Here is what I got for 12 crystals of space group Cmmm that contain nitrogen. The table lists their lattice parameter c and lattice parameter b, all calculated with HSE06 in the unnamed plane-wave code.

| crystal | c (Å) | b (Å) |
|---|---|---|
| GaAlN2 | 3.141 | 7.69 |
| HfW2N | 3.114 | 8.16 |
| ScAlN2 | 3.279 | 8.17 |
| HfMo2N | 3.133 | 8.21 |
| HfTi2N | 3.036 | 8.42 |
| Ti4CN3 | 2.987 | 8.46 |
| Hf2TaN | 3.073 | 8.94 |
| Hf2NbN | 3.083 | 8.99 |
| Hf4CN3 | 3.219 | 9.10 |
| ZrHf2N | 3.202 | 9.12 |
| Zr4CN3 | 3.249 | 9.18 |
| Hf2TiN | 3.135 | 9.24 |

I can't see any clear relation between the lattice parameter c and the lattice parameter b in this table. If you follow one element down its group, Ti4CN3 2.987 Å, Zr4CN3 3.249 Å, Hf4CN3 3.219 Å, the lattice parameter c neither rises nor falls consistently. I find almost equal lattice parameter c values for GaAlN2 and Hf2TiN, 3.141 Å and 3.135 Å, but a clear gap in the lattice parameter b, 7.69 Å against 9.24 Å.